## Elastic constant C44, Debye temperature and elastic constant C11 for crystals of space group P3m1

Listed below are 15 crystals of space group P3m1. For each, the elastic constant C44, Debye temperature and elastic constant C11 were calculated with PET-MAD-S 1.6+D3(BJ), using UPET.

| crystal | C44 (GPa) | elastic Debye temperature (K) | C11 (GPa) |
|---|---|---|---|
| GaAlN2 | 103.10 | 742.9 | 372.3 |
| Al2PN | 57.57 | 644.7 | 202.4 |
| Al3As2P | 37.08 | 422.4 | 138.4 |
| Ga6As5P | 34.82 | 338.0 | 131.0 |
| YAgS2 | 6.54 | 224.8 | 111.3 |
| BaCd2SeC | 36.93 | 261.2 | 95.6 |
| Ga2InSbAs2 | 27.45 | 257.8 | 93.5 |
| AlInSbAs | 19.94 | 248.3 | 93.4 |
| AlGa2InSb4 | 20.88 | 236.4 | 87.0 |
| BeCdSeS | 22.32 | 282.0 | 85.6 |
| Mg3CdSeS3 | 16.62 | 283.5 | 83.7 |
| GaInSb2 | 20.24 | 219.4 | 80.9 |
| Zn2Cd3HgSe6 | 14.71 | 191.7 | 74.2 |
| Mg2TeS | 16.06 | 264.7 | 72.0 |
| CsRbTiF6 | 16.93 | 264.4 | 61.8 |

The elastic constant C44 mostly rises with the elastic constant C11. Crystals with a higher elastic constant C11 usually show a higher elastic constant C44. YAgS2 and GaInSb2 form an exception. The elastic constant C11 of YAgS2 is 111.3 GPa, against 80.9 GPa for GaInSb2. The elastic constant C44 of YAgS2 is 6.54 GPa, which is lower than the 20.24 GPa of GaInSb2. The highest elastic constant C11 in the table belongs to GaAlN2, at 372.3 GPa. The lowest belongs to CsRbTiF6, at 61.8 GPa. Split the table by whether the crystals contain aluminium. The 5 that do have a mean elastic constant C11 of 178.7 GPa. The others average 89.0 GPa.